The numbers below are calculated, not measured: change in volume per atom and distance to the site's neighbours for 8 nickel-doped crystals that contain copper, obtained with EAM in LAMMPS.

```
crystal  crystal structure                                                               defect  change in volume (%)  mean distance to neighbours (Å)
CuAu2                P-3m1                                           Ni-doped, cell of 27 atoms                -0.132                             2.76
Al4Cu               I4/mmm                                           Ni-doped, cell of 25 atoms                -0.158                             2.75
Al5CuW2               Cmmm  Ni-doped, +1.6% biaxial strain in the (110) plane, cell of 32 atoms                -0.185                             2.75
CuAu                P4/mmm                                           Ni-doped, cell of 32 atoms                -0.211                             2.72
Cu3Pt           Cu3Au type                                           Ni-doped, cell of 32 atoms                -0.519                             2.53
Ta2Cu3              I4/mmm                                           Ni-doped, cell of 25 atoms                -0.574                             2.65
Cu4Pd                 C2/m                                           Ni-doped, cell of 30 atoms                -1.128                             2.56
Cu3Au           Cu3Au type                                           Ni-doped, cell of 32 atoms                -1.535                             2.60
```

There is a general tendency for the distance to the site's neighbours to be larger when the change in volume per atom is larger, but it is a tendency, not a strict rule. For Ni-doped Cu3Pt and Ni-doped Cu3Au, the change in volume per atom is -0.519 % and -1.535 %, and the distance to the site's neighbours is 2.53 Å and 2.60 Å. Here the crystal with the larger change in volume per atom has the smaller distance to the site's neighbours, against the tendency.